### Summary of calculated minimum direct gap and ionisation energy in films with (11-20) faces

We calculated the minimum direct gap and ionisation energy of 6 films with (11-20) faces with PBE+D3, using GPAW, and collect the results here. We took the structures as relaxed with LDA and did not relax them again.

| crystal | crystal structure | film | minimum direct gap (eV) | ionisation energy (eV) |
|---|---|---|---|---|
| Al2Ga2In2SbAs5(11-20) | – | 8 Å, Sb at the surface | 1.4 | 4.9 |
| Al2Ga2In2As5N(11-20) | – | 8 Å, N at the surface | 1.0 | 5.0 |
| AlGaInAs3(11-20) | – | 8 Å, As at the surface | 1.4 | 5.1 |
| Al2Ga2In2As5P(11-20) | – | 8 Å, P at the surface | 1.4 | 5.2 |
| MgSiO3(11-20) | R-3 | 4.7 Å | 3.9 | 6.7 |
| MgSnO3(11-20) | R-3 | 5.2 Å | 2.1 | 6.8 |

Of all the crystals listed, MgSnO3(11-20) has the highest ionisation energy (6.8 eV) and Al2Ga2In2SbAs5(11-20) the lowest (4.9 eV). If you sort the crystals by ionisation energy, the minimum direct gap mostly increases along with it, though a few crystals break the pattern. Compare Al2Ga2In2As5N(11-20) and Al2Ga2In2SbAs5(11-20). The ionisation energy is higher for Al2Ga2In2As5N(11-20) (5.0 eV against 4.9 eV), but the minimum direct gap of Al2Ga2In2As5N(11-20) is smaller (1.0 eV against 1.4 eV), contrary to the trend.